I've put the mean nearest-neighbour distance and surface energy of 16 films that contain phosphorus into the table below. The figures come from PET-OMat-S calculations run in UPET 0.3.1.

\begin{tabular}{lrrrr}
\hline
crystal & crystal structure & film & mean nearest-neighbour distance (Å) & surface energy (J/m²) \\
\hline
CoWP(010) & Pnma & 3.8 Å & 2.3120 & 2.251 \\
CrFeBP(100) & Pmn2\_1 & 6.8 Å & 2.1089 & 1.747 \\
LiFeP(100) & P4/nmm & 3.7 Å & 2.2795 & 1.395 \\
AlGa2P2N(100) & Imm2 & 5.4 Å & 2.1304 & 0.924 \\
Al2Ga3P5(010) & Cm & 7.7 Å & 2.3540 & 0.805 \\
AlP(10-10) & wurtzite & 16.8 Å & 2.3539 & 0.791 \\
Hf2P2S(10-11) & P-3m1 & 6.2 Å & 2.4548 & 0.778 \\
AlGa2In2P5(010) & Cm & 7.9 Å & 2.3992 & 0.670 \\
Al2GaIn2P5(11-20) & R3m & 8.0 Å & 2.3937 & 0.663 \\
Al5As3P2(100) & I-4m2 & 4.0 Å & 2.3590 & 0.616 \\
Al2In3As2P3(010) & Cm & 8.2 Å & 2.4439 & 0.588 \\
SrZrPI(11-20) & R3m & 6.1 Å & 2.7747 & 0.493 \\
Ga2InSb2P(010) & Imm2 & 6.4 Å & 2.6035 & 0.489 \\
In2AsP(11-20) & P3m1 & 6.3 Å & 2.5855 & 0.475 \\
GaIn4P5(11-20) & R3m & 4.1 Å & 2.4591 & 0.463 \\
InP(001) & rock salt & 8.2 Å & 2.6979 & 0.342 \\
\hline
\end{tabular}

The table suggests that the mean nearest-neighbour distance tends to be smaller in crystals whose surface energy is higher, at least as a rule. The trend breaks down for Hf2P2S(10-11) and Al5As3P2(100). Although Hf2P2S(10-11) has the higher surface energy of the two (0.778 J/m² and 0.616 J/m²), its mean nearest-neighbour distance is larger than that of Al5As3P2(100) (2.4548 Å and 2.3590 Å). The same happens with SrZrPI(11-20) and GaIn4P5(11-20). SrZrPI(11-20) has the higher surface energy, at 0.493 J/m² compared with 0.463 J/m², and yet its mean nearest-neighbour distance is larger, at 2.7747 Å compared with 2.4591 Å for GaIn4P5(11-20). SrZrPI(11-20) has the largest mean nearest-neighbour distance in the table, at 2.7747 Å, and CrFeBP(100) the smallest, at 2.1089 Å.